**Calculated minimum direct gaps of crystals of space group C2**

Using GPAW with local orbitals with PBE, we computed minimum direct gaps for 10 crystals of space group C2. The values follow. Mean atomic masses come directly from the formulas, not from the calculations.

```
crystal	minimum direct gap (eV)	mean atomic mass (u)
MgHg3Ge2Se8	0.537	100.22
CdHgS2	0.843	94.28
MgHg3Sn2Se8	0.429	106.80
SiO2	6.327	20.03
GeTe4C	0.511	99.17
SnSiO4	2.953	35.13
MgTi2Hg3Se8	0.563	96.68
Si2SnCO8	2.834	26.24
HgCdSe2	0.548	117.74
Mg2Cd2P2BrCl	1.980	56.34
```

SiO2 shows the largest minimum direct gap here (6.327 eV), while MgHg3Sn2Se8 shows the smallest (0.429 eV). A larger minimum direct gap mostly goes with a lower mean atomic mass. Compared with GeTe4C, HgCdSe2 has a larger minimum direct gap (0.548 eV, 0.511 eV) and still a higher mean atomic mass (117.74 u, 99.17 u). Averaged over the 3 crystals that contain oxygen, the minimum direct gap is 4.038 eV. For the rest it is 0.773 eV.